Calculations with r2SCAN, run in GPAW, supply the density and lattice parameter a of the 10 crystals of space group P-43m that contain antimony in the table. The mean atomic mass does not come from the calculations but follows directly from the formula.

| crystal | density (g/cm³) | a (Å) | mean atomic mass (u) |
|---|---|---|---|
| Nb2Cd3Sb4 | 6.413 | 6.40 | 112.23 |
| In4SbAs3 | 5.582 | 6.21 | 100.73 |
| Ga3InSb4 | 5.578 | 6.23 | 101.38 |
| AlB3Sb4 | 5.452 | 5.50 | 68.31 |
| Ga4SbAs3 | 5.343 | 5.79 | 78.18 |
| Al3GaSb4 | 4.525 | 6.16 | 79.71 |
| Cu3SbS4 | 4.177 | 5.60 | 55.08 |
| Al4SbAs3 | 3.855 | 5.81 | 56.81 |
| Al4SbP3 | 2.968 | 5.65 | 40.33 |
| Li3SbS4 | 1.937 | 6.15 | 33.85 |

On the whole, the lattice parameter a grows with the mean atomic mass: where the mean atomic mass is higher, the lattice parameter a is mostly larger too. Compare AlB3Sb4 with Li3SbS4: the mean atomic mass of AlB3Sb4, 68.31 u, exceeds that of Li3SbS4, 33.85 u, yet the lattice parameter a of AlB3Sb4, 5.50 Å, is smaller than the 6.15 Å of Li3SbS4.